**Formation energy, maximum atomic spin moment and density of states near the Fermi level across crystals of space group Pmmm, as calculated**

For 11 crystals of space group Pmmm, the formation energy, maximum atomic spin moment and density of states near the Fermi level were calculated with PBE in the unnamed plane-wave code, and the table gathers the results.

| crystal | formation energy (eV/atom) | max. spin moment of an atom (μB) | DOS within 0.2 eV of the Fermi level (states/eV per atom) |
|---|---|---|---|
| Cr3NiC4 | 0.304 | 1.301 | 0.59 |
| Mn2HgSn | 0.286 | 3.513 | 0.80 |
| Mn2HgGe | 0.213 | 2.971 | 0.72 |
| Cr3FeC4 | 0.193 | 1.599 | 0.75 |
| FeCoPd2 | 0.003 | 3.054 | 0.98 |
| Fe3CoNi2 | -0.024 | 2.651 | 0.88 |
| Fe2Ni5Cu | -0.041 | 2.919 | 0.74 |
| MnFe2Ni5 | -0.045 | 3.158 | 0.89 |
| VCr3C4 | -0.049 | 1.036 | 0.93 |
| Fe2Ni5Pt | -0.123 | 2.985 | 0.80 |
| Fe2PdPt | -0.146 | 2.993 | 0.68 |

As far as this table goes, formation energy and density of states near the Fermi level appear unrelated. Across the table, formation energies run from -0.146 eV/atom for Fe2PdPt to 0.304 eV/atom for Cr3NiC4.